**Calculated electron affinity, band gap, surface energy and mean nearest-neighbour distance of films that contain magnesium**

The table below lists the electron affinity, band gap, surface energy and mean nearest-neighbour distance of 6 films that contain magnesium, calculated with PBE+D3(BJ) in SIESTA.

| crystal | crystal structure | film | electron affinity (eV) | band gap (eV) | surface energy (J/m²) | mean nearest-neighbour distance (Å) |
|---|---|---|---|---|---|---|
| MgTe(10-10) | wurtzite | 4.0 Å | 2.627 | 3.0 | 0.4 | 2.76 |
| MgSiSb2(010) | Pna2_1 | 4.5 Å | 4.037 | 0.8 | 0.6 | 2.60 |
| MgCdSeS(11-20) | P3m1 | 8.3 Å | 3.781 | 2.5 | 0.6 | 2.48 |
| MgSnN2(11-20) | R3m | 3.4 Å | 4.148 | 1.2 | 1.4 | 1.99 |
| MgZnO2(10-10) | R-3m | 4.3 Å | 2.740 | 0.9 | 2.6 | 1.92 |
| MgSiO3(0001) | R-3 | 9.2 Å | 0.436 | 4.9 | 1.5 | 1.82 |

The band gap ranges from 0.8 eV for MgSiSb2(010) to 4.9 eV for MgSiO3(0001). As a rule, though not in every case, the band gap is smaller where the electron affinity is larger. For MgCdSeS(11-20) and MgZnO2(10-10) the pattern is reversed: MgCdSeS(11-20) has the larger electron affinity (3.781 eV vs 2.740 eV) but the larger band gap (2.5 eV vs 0.9 eV).